This table lists the formation energy and mean nearest-neighbour distance of 9 crystals of space group Amm2 that contain oxygen. The values were calculated with LDA in CP2K.

```
crystal      formation energy (eV/atom)  mean nearest-neighbour distance (Å)
InCuSn2O6                       -1.1777                                1.982
Cd2Ag2AsPO8                     -1.3797                                1.796
GeSnO3                          -1.4121                                1.938
MgSn3O4                         -1.6177                                2.087
KYCu2O4                         -1.7547                                1.968
KScSn2O6                        -2.1757                                2.064
Zr3TiN4O2                       -2.4076                                1.945
Al4SiSnO10                      -2.9471                                1.813
ZrTiAl4O10                      -3.3995                                1.854
```

- InCuSn2O6 has a formation energy of -1.1777 eV/atom. This is the highest formation energy in the table. ZrTiAl4O10 has the lowest formation energy, at -3.3995 eV/atom.
- I could not find a clear trend between the mean nearest-neighbour distance and the formation energy in this table.
- GeSnO3 and Zr3TiN4O2 have nearly the same mean nearest-neighbour distance, 1.938 Å and 1.945 Å. Their formation energy, however, is clearly different: -1.4121 eV/atom against -2.4076 eV/atom.